Table of work function and net spin moment per atom for films that contain rhodium

For 10 films that contain rhodium, the work function and net spin moment per atom were calculated with PBEsol using VASP, and the results are collected in the following table.

```
crystal         crystal structure                     film  work function (eV)  net moment per atom (μB)
Fe2CoRh(110)              Heusler                    6.1 Å                4.91                     2.152
FeRh(110)               CsCl type                    8.4 Å                4.95                     2.097
MnRh(110)               CsCl type                   16.9 Å                4.62                     2.039
MnFeRh2(110)                    –   8 Å, Fe at the surface                4.91                     1.940
TiMnRh2(110)                    –   8 Å, Ti at the surface                4.62                     0.985
CoNiRh2(001)                    –   8 Å, Ni at the surface                4.95                     0.926
AlCoRh2(100)                    –   8 Å, Al at the surface                4.91                     0.542
CoRh2Ru(001)                    –   8 Å, Ru at the surface                5.21                     0.399
NiRh2(110)                      –   8 Å, Ni at the surface                4.70                     0.390
Ti5Al3Rh2(110)                  –  10 Å, Rh at the surface                4.03                     0.261
```

In this table, the work function and the net spin moment per atom show no clear relation to each other. In this set, Fe2CoRh(110) stands at the top in net spin moment per atom, with 2.152 μB, and Ti5Al3Rh2(110) at the bottom, with 0.261 μB.